Elastic constant C44, density, elastic constant C33 and minimum optical phonon frequency of crystals that contain carbon from calculation

Listed below are 10 crystals that contain carbon, each with its elastic constant C44, density, elastic constant C33 and minimum optical phonon frequency as calculated with PET-OMAD-S in UPET 0.3.1.

```
crystal  structure  C44 (GPa)  density (g/cm³)  C33 (GPa)  min. optical phonon at Γ (cm⁻¹)
Ta4NbC5     I4/mmm     106.78            13.29        636                            76.81
HfRuWC       P-6m2      67.46            14.55        467                            38.17
Ta2VC3       P-3m1     216.11            12.15        458                           100.61
HfWMoC3       P3m1     197.58            12.63        440                            89.83
MoSiC2      P6_3mc      49.44             5.37        436                            64.76
TaNb2C3      P-3m1     179.14            10.13        417                            98.15
TaNb4C5       R-3m     173.80             9.24        412                            83.08
TiMoC         P3m1      43.79             7.03        371                           185.78
Zr6CN3          R3     101.29             7.00        362                           143.04
Sc3C2Cl      P-3m1      56.75             3.70        171                           124.89
```

At the top of the range in density stands HfRuWC with 14.55 g/cm³, while Sc3C2Cl, with 3.70 g/cm³, sits at the bottom. As a rule, the elastic constant C33 tends to be higher where the density is higher. Against this tendency, TaNb4C5 has a higher density than MoSiC2 (9.24 g/cm³ against 5.37 g/cm³) but a lower elastic constant C33 (412 GPa against 436 GPa).